You'll find 15 films with (001) faces that contain palladium listed below together with their surface energy and mean nearest-neighbour distance, each calculated with PET-MAD-S 1.6 using UPET 0.3.1.

| crystal | crystal structure | film | surface energy (J/m²) | mean nearest-neighbour distance (Å) |
|---|---|---|---|---|
| PdPtTe4(001) | P2_1/c | 13.3 Å | 0.2 | 2.7257 |
| K2PdF4(001) | I4/mmm | 6.4 Å | 0.2 | 2.2917 |
| PdSe2(001) | Pa-3 | 9.4 Å | 0.3 | 2.4558 |
| PdSbTe(001) | P2_13 | 10.0 Å | 0.4 | 2.6737 |
| PdSb2(001) | Pa-3 | 12.9 Å | 0.7 | 2.6464 |
| PdAs2(001) | Pa-3 | 9.1 Å | 0.9 | 2.4314 |
| PdPtSiGe(001) | P2_1/m | 6.1 Å | 1.1 | 2.4256 |
| Au2Pd(001) | I4/mmm | 11.8 Å | 1.1 | 2.8062 |
| Ag2Pd(001) | Immm | 8.6 Å | 1.2 | 2.7837 |
| NiPdGe(001) | P4/nmm | 6.2 Å | 1.2 | 2.4780 |
| Pd4S(001) | P-42_1c | 8.3 Å | 1.4 | 2.2607 |
| ThPd(001) | Pnma | 5.8 Å | 1.4 | 2.8014 |
| Pd3B(001) | Pnma | 12.1 Å | 1.5 | 2.1052 |
| PdSi(001) | Pnma | 15.4 Å | 1.6 | 2.4342 |
| HfPdSi(001) | Pnma | 15.0 Å | 2.5 | 2.5504 |

Comparing mean nearest-neighbour distance with surface energy across these crystals, I find no recognisable pattern. If you take the 3 crystals that contain silicon, their mean surface energy comes to 1.7 J/m², against 0.9 J/m² for the remainder.